### Calculated formation energy and mean nearest-neighbour distance for crystals that contain platinum

The table lists the formation energy and mean nearest-neighbour distance of 9 crystals that contain platinum, calculated with PET-OMat-S in UPET.

| crystal | structure | formation energy (eV/atom) | mean nearest-neighbour distance (Å) |
|---|---|---|---|
| Co2NiPtAs2 | P-62m | -0.0583 | 2.368 |
| Ti4Pt3RuSi8 | Pm | -0.5054 | 2.469 |
| Ni9PtRu2 | P4/mmm | 0.0713 | 2.527 |
| Al3Pt | P6_3/mmc | -0.5250 | 2.552 |
| Al3Pt | Cmmm | -0.4817 | 2.628 |
| MnAl2FePt4 | R-3m | -0.6148 | 2.645 |
| Hg2PdPt3Te6 | P-3m1 | -0.3650 | 2.705 |
| CuPt3 | Pmmm | -0.0737 | 2.715 |
| Al6CuPt | P4/mmm | -0.2875 | 2.744 |

Across the table, the formation energy says little about the mean nearest-neighbour distance. Of the crystals listed, 4 contain aluminium. Their mean formation energy is -0.4773 eV/atom, while that of the others is -0.1862 eV/atom. Ni9PtRu2 has the highest formation energy, 0.0713 eV/atom, while MnAl2FePt4 has the lowest, -0.6148 eV/atom.